Calculated with r2SCAN in the unnamed plane-wave code, the maximum atomic spin moment, density of states near the Fermi level and work function of 9 films that contain cobalt are collected in the table below. Before these calculations, all structures had been relaxed with PBE.

```
crystal,crystal structure,film,max. spin moment of an atom (μB),DOS within 0.2 eV of the Fermi level (states/eV per atom),work function (eV)
Co2Ir(110),–,"8 Å, Ir at the surface",2.006,1.055,5.15
Co2Pt3Ir(11-20),–,"8 Å, Ir at the surface",2.186,0.929,5.13
CoPd(100),C2/m,17.4 Å,2.220,0.854,4.81
CoAg(11-20),R-3m,9.5 Å,2.065,0.604,4.12
Fe3CoB2(110),Fmm2,5.4 Å,2.870,0.564,4.08
TiAl5Co(001),–,"13 Å, Ti at the surface",0.365,0.473,3.40
FeCo3B2(110),Fmm2,3.6 Å,2.892,0.412,4.30
Hf2Fe3Co5(110),–,"10 Å, Hf at the surface",3.102,0.375,3.82
Ga2Fe3Co5(110),–,"10 Å, Ga at the surface",3.041,0.341,4.60
```

As the maximum atomic spin moment increases, the density of states near the Fermi level mostly decreases. The tendency fails for Co2Pt3Ir(11-20) and TiAl5Co(001). Although Co2Pt3Ir(11-20) has the larger maximum atomic spin moment, 2.186 μB against 0.365 μB, its density of states near the Fermi level of 0.929 states/eV per atom is higher than the 0.473 states/eV per atom of TiAl5Co(001). Averaged over the 4 crystals that contain iron, the maximum atomic spin moment is 2.976 μB, against 1.768 μB for the rest. Hf2Fe3Co5(110) has the largest maximum atomic spin moment, 3.102 μB, while TiAl5Co(001) has the smallest, 0.365 μB.